# Crystals of space group P6_3/mmc: volume per atom and density

The table lists volume per atom and density for 9 crystals of space group P6_3/mmc, calculated with PBE+D3(BJ) in VASP 6.6.1. Mean atomic mass: from the formula, not from the calculations.

| crystal | volume per atom (Å³) | mean atomic mass (u) | density (g/cm³) |
|---|---|---|---|
| Re | 14.65 | 186.21 | 21.11 |
| Hg | 25.88 | 200.59 | 12.87 |
| Ag | 16.87 | 107.87 | 10.62 |
| WTe2 | 24.25 | 146.35 | 10.02 |
| Sb | 26.13 | 121.76 | 7.74 |
| In | 26.11 | 114.82 | 7.30 |
| SnSe2 | 24.34 | 92.22 | 6.29 |
| Rb | 85.85 | 85.47 | 1.65 |
| Na | 34.07 | 22.99 | 1.12 |

Crystals with a larger volume per atom mostly have a lower density. One exception: Hg, with volume per atom 25.88 Å³, has a density of 12.87 g/cm³, while WTe2, with volume per atom 24.25 Å³, has 10.02 g/cm³. So Hg has the larger volume per atom but its density is higher.

The density of Hg exceeds that of WTe2 while its volume per atom is also larger. Density is mean atomic mass divided by volume per atom, and the atoms of Hg are heavier on average (200.59 u against 146.35 u). The volume per atom of Rb, 85.85 Å³, is the largest in the table. That of Re, 14.65 Å³, is the smallest.